The table lists density and volume per atom for 13 crystals of space group R-3m, calculated with LAK in VASP 6.6.1.

| crystal | density (g/cm³) | volume per atom (Å³) |
|---|---|---|
| Sr2N | 3.443 | 30.420 |
| NaAgCl2 | 3.761 | 22.268 |
| SiGe | 3.793 | 22.048 |
| RbLaS2 | 3.818 | 31.369 |
| GaP | 3.936 | 21.243 |
| TiNbSi2 | 4.809 | 17.001 |
| ZnAl | 4.886 | 15.694 |
| GaAs | 4.925 | 24.385 |
| Sc2InB2N5 | 5.146 | 9.563 |
| TiVC2 | 5.264 | 9.686 |
| ZrTi4N5 | 5.689 | 10.296 |
| InCuO2 | 6.130 | 14.245 |
| PtRh | 16.214 | 15.259 |

A larger volume per atom tends to go with a lower density. PtRh and Sc2InB2N5 break the pattern. The volume per atom of PtRh is larger (15.259 Å³ against 9.563 Å³), but its density is higher (16.214 g/cm³ against 5.146 g/cm³). Density is mean atomic mass over volume per atom. For PtRh the larger volume per atom is outweighed by heavier atoms (149 u against 30 u for Sc2InB2N5), so PtRh is the denser of the two. GaAs likewise runs against the trend. Its volume per atom of 24.385 Å³ is larger than the 21.243 Å³ of GaP, while its density of 4.925 g/cm³ is higher than the 3.936 g/cm³ of GaP. GaAs is denser than GaP despite its larger volume per atom, because its atoms are heavier on average: 72 u against 50 u. Density is the mean atomic mass divided by the volume per atom, so the heavier atoms outweigh the extra room. Density ranges from 3.443 g/cm³ for Sr2N to 16.214 g/cm³ for PtRh.